This table records the work function and density of states near the Fermi level obtained for 7 films that contain tungsten. All values were calculated with r2SCAN+SOC in the unnamed plane-wave code. These calculations started from structures that had already been relaxed with PBEsol.

```
crystal        crystal structure    film  work function (eV)  DOS within 0.2 eV of the Fermi level (states/eV per atom)
W3Si4Ge2(100)               C2/m  17.9 Å               4.718                                                        0.2
VW2Si6(010)                 C2/m   4.5 Å               4.502                                                        0.6
RuW(11-20)                  R-3m   5.5 Å               4.405                                                        1.0
W3Si5Ge(010)                Fmm2  20.5 Å               4.244                                                        0.3
TiW(100)                    Cmmm   4.7 Å               3.615                                                        1.0
Ta2RuW(110)               P4/mmm   9.0 Å               4.738                                                        0.8
WSi2(110)                 I4/mmm   6.8 Å               4.324                                                        0.6
```

Ta2RuW(110) had the largest work function in the table (4.738 eV), and TiW(100) had the smallest work function (3.615 eV). In these results, density of states near the Fermi level and work function did not appear to be related in any clear way.